In the following table, 12 single layers are compared by their band gap, mean nearest-neighbour distance and maximum atomic spin moment, each value calculated with PBE in the unnamed code.

| crystal | band gap (eV) | mean nearest-neighbour distance (Å) | max. spin moment of an atom (μB) |
|---|---|---|---|
| Cr3InCl4O4 | 0.88 | 2.142 | 2.4 |
| V2Br3Cl2F | 0.00 | 2.285 | 1.6 |
| NiPSe3 | 0.00 | 2.296 | 1.1 |
| CrS2 | 0.00 | 2.349 | 2.1 |
| CrTe2 | 0.00 | 2.704 | 2.7 |
| CrInFe2Cl4O4 | 0.00 | 2.117 | 3.5 |
| CrSe2 | 0.00 | 2.489 | 2.4 |
| TaVMo2Se8 | 0.00 | 2.531 | 0.4 |
| CrPtSe4 | 0.00 | 2.515 | 2.5 |
| CuBr2 | 0.00 | 2.422 | 0.4 |
| MnPSe3 | 0.00 | 2.322 | 4.3 |
| MnZnCl4 | 1.89 | 2.505 | 4.4 |

At one end of the range lies CrTe2, with a mean nearest-neighbour distance of 2.704 Å. At the other lies CrInFe2Cl4O4, with 2.117 Å. Here, mean nearest-neighbour distance and band gap vary without any clear connection between them. Close in mean nearest-neighbour distance (2.489 Å and 2.505 Å), the crystals CrSe2 and MnZnCl4 are far apart in band gap, at 0.00 eV and 1.89 eV.